With MS-PBEl in VASP 6.6.1, the mean nearest-neighbour distance and minimum direct gap were calculated for 9 crystals of three elements. The table collects the results. Unlike the other columns, the mean atomic mass was not calculated but taken from the formula.

```
crystal   structure  mean atomic mass (u)  mean nearest-neighbour distance (Å)  minimum direct gap (eV)
Hf3SnO8        Immm                 65.18                                2.084                     3.06
ZrTiO4        I-4m2                 33.85                                1.998                     2.89
HfTiO4        I-4m2                 48.39                                1.995                     2.88
Nb2MoO8        Cmm2                 37.25                                1.836                     1.96
ZnCd3S4       P-43m                 66.36                                2.448                     1.63
MgZn4Te5      I-4m2                 92.38                                2.680                     1.57
ZnCd3Se4      P-43m                 89.81                                2.563                     0.98
Cd2TeSe       P-4m2                107.85                                2.735                     0.74
GaB2Sb3        Imm2                 76.10                                2.349                     0.51
```

On the whole, mean atomic mass follows mean nearest-neighbour distance: where the mean nearest-neighbour distance is larger, the mean atomic mass tends to be higher. One exception is ZrTiO4: its mean nearest-neighbour distance is larger than that of HfTiO4 (1.998 Å against 1.995 Å), yet its mean atomic mass is lower, at 33.85 u against 48.39 u. The largest mean nearest-neighbour distance in the table belongs to Cd2TeSe, at 2.735 Å, and the smallest to Nb2MoO8, at 1.836 Å.